None of the numbers below were measured. The mean nearest-neighbour distance, minimum optical phonon frequency and refractive index of these 12 crystals that contain aluminium were calculated with r2SCAN+D3(BJ) in the unnamed plane-wave code.

```
crystal,structure,mean nearest-neighbour distance (Å),min. optical phonon at Γ (cm⁻¹),long-wavelength refractive index
AlAgO2,P3m1,1.9678,-42,2.234
AlAgO2,P6_3/mmc,1.9585,45,2.307
Al4GaP5,R3m,2.3591,68,2.773
AlPSe2S2,C2,2.1446,69,2.335
AlCuS2,I-42d,2.2639,82,2.453
GaAlP2,R3m,2.2910,85,3.212
YScAlN3,P3m1,2.2108,149,2.843
InAlN2,P3m1,1.9451,150,2.361
Al2GaInN4,P-42m,1.9377,160,2.275
YAl3O6,R3,1.8978,166,1.866
InAlN2,P-4m2,1.9692,210,2.371
AlN,wurtzite,1.8820,250,2.046
```

- Of all the crystals here, GaAlP2 has the highest refractive index (3.212) and YAl3O6 the lowest (1.866).
- A larger mean nearest-neighbour distance mostly comes with a higher refractive index.
- Not every crystal fits. AlAgO2 (P3m1) has a mean nearest-neighbour distance of 1.9678 Å and InAlN2 (P3m1) one of 1.9451 Å, so the mean nearest-neighbour distance of AlAgO2 (P3m1) is larger. Yet the refractive index of AlAgO2 (P3m1) is lower: 2.234 against 2.361.
- Among the 3 crystals that contain phosphorus, the mean refractive index is 2.773. The remaining crystals average 2.306.

In the table of phonon frequencies, a negative value marks an imaginary frequency. When one shows up, the crystal is not stable in this particular structure. These calculations say nothing about whether each crystal can be made in practice. Some of them exist only on paper.